# Crystals of the CdI2 type: mean nearest-neighbour distance and lattice parameter c

For 13 crystals of the CdI2 type, the mean nearest-neighbour distance and lattice parameter c were calculated with rev-vdW-DF2 using VASP 6.6.1, and the results are collected in the table below. Mean atomic masses are included for reference. They are fixed by the composition and do not come from the calculations.

| crystal | mean nearest-neighbour distance (Å) | mean atomic mass (u) | c (Å) |
|---|---|---|---|
| WSe2 | 2.563 | 113.9 | 6.565 |
| PbBr2 | 3.058 | 122.3 | 6.279 |
| MgBr2 | 2.680 | 61.4 | 6.254 |
| MnBr2 | 2.683 | 71.6 | 6.216 |
| SiSe2 | 2.485 | 62.0 | 6.110 |
| CdCl2 | 2.657 | 61.1 | 5.801 |
| ZnCl2 | 2.473 | 45.4 | 5.779 |
| SnCl2 | 2.875 | 63.2 | 5.695 |
| CoCl2 | 2.414 | 43.3 | 5.690 |
| RhTe2 | 2.660 | 119.4 | 5.409 |
| Nb2C | 2.193 | 65.9 | 4.967 |
| CoO2 | 1.867 | 30.3 | 4.183 |
| PtO2 | 2.047 | 75.7 | 4.079 |

The lattice parameter c and the mean nearest-neighbour distance broadly rise together: entries whose lattice parameter c is larger mostly have a mean nearest-neighbour distance that is larger too. WSe2 and SnCl2 illustrate an exception: the lattice parameter c of WSe2 (6.565 Å) is larger than that of SnCl2 (5.695 Å), but the mean nearest-neighbour distance of WSe2 (2.563 Å) is smaller than that of SnCl2 (2.875 Å). The mean nearest-neighbour distance ranges from 1.867 Å for CoO2 up to 3.058 Å for PbBr2.